The elastic constant C44, longitudinal speed of sound and mean nearest-neighbour distance given here for 9 crystals that contain lead came from r2SCAN calculations run in VASP 6.6.1.

| crystal | structure | C44 (GPa) | longitudinal speed of sound (km/s) | mean nearest-neighbour distance (Å) |
|---|---|---|---|---|
| TiPbBi2O6 | R3 | 20.35 | 3.42 | 2.10 |
| TaPbAsO6 | P312 | 44.21 | 4.94 | 1.94 |
| BaNb2PbO6 | Fm-3m | 47.97 | 6.05 | 2.21 |
| ThPb3 | Cu3Au type | 27.95 | 2.72 | 3.46 |
| Rh3Pb2Te2 | R-3m | 42.66 | 3.55 | 2.70 |
| Pb2TeS | P4/mmm | 16.16 | 3.38 | 3.14 |
| PbSe | rock salt | 18.30 | 3.36 | 3.09 |
| Pb2SeS | R-3m | 47.74 | 3.55 | 3.02 |
| BaGe2PbO6 | Fm-3m | 158.34 | 6.38 | 2.10 |

A higher longitudinal speed of sound tended to go with a smaller mean nearest-neighbour distance in this table. An example that did not follow was BaNb2PbO6 against TiPbBi2O6. The longitudinal speed of sound was 6.05 km/s for BaNb2PbO6 and 3.42 km/s for TiPbBi2O6, yet the mean nearest-neighbour distance of BaNb2PbO6 (2.21 Å) was larger than that of TiPbBi2O6 (2.10 Å). TiPbBi2O6 and Pb2TeS showed that a similar longitudinal speed of sound (3.42 km/s against 3.38 km/s) need not mean a similar mean nearest-neighbour distance: they had 2.10 Å and 3.14 Å. Of all entries, ThPb3 had the largest mean nearest-neighbour distance, at 3.46 Å, and TaPbAsO6 the smallest, at 1.94 Å.